For 13 sheets that contain tin, the energy above the bulk, layer spacing and mean nearest-neighbour distance were calculated with SevenNet-0+D3(BJ), using SevenNet. The results are given in the table below.

| crystal | form | energy above the bulk (J/m²) | layer spacing (Å) | mean nearest-neighbour distance (Å) |
|---|---|---|---|---|
| MgSn3O4 | 2 layers | 0.401 | 4.63 | 2.0959 |
| PtSnS4 | 2 layers | 0.472 | 5.10 | 2.4267 |
| Pt2Sn3S10 | 2 layers | 0.342 | 5.31 | 2.4690 |
| PtSnSe2S2 | 2 layers | 0.405 | 5.34 | 2.4808 |
| PtSn2S6 | 2 layers | 0.389 | 5.42 | 2.4691 |
| ZrSnS4 | 4 layers | 0.357 | 5.67 | 2.5734 |
| SnSeS | 3 layers | 0.335 | 5.68 | 2.6434 |
| SnSe2 | 4 layers | 0.338 | 5.83 | 2.7338 |
| SnS2 | 4 layers | 0.297 | 5.84 | 2.5808 |
| Sn2SeS3 | 2 layers | 0.303 | 5.91 | 2.5987 |
| GeSn3Se7S | 2 layers | 0.313 | 5.95 | 2.6251 |
| GeSn2Se6 | 3 layers | 0.304 | 6.19 | 2.6119 |
| HgSnSe2 | 2 layers | 0.409 | 7.95 | 2.6991 |

The layer spacing and the mean nearest-neighbour distance mostly move in the same direction. A crystal with a larger layer spacing usually also has a larger mean nearest-neighbour distance. Comparing GeSn2Se6 with SnSe2 shows an exception. The layer spacing of GeSn2Se6 is larger (6.19 Å against 5.83 Å), while its mean nearest-neighbour distance is smaller (2.6119 Å against 2.7338 Å). At the upper end of the mean nearest-neighbour distance values is SnSe2, with 2.7338 Å. At the lower end is MgSn3O4, with 2.0959 Å.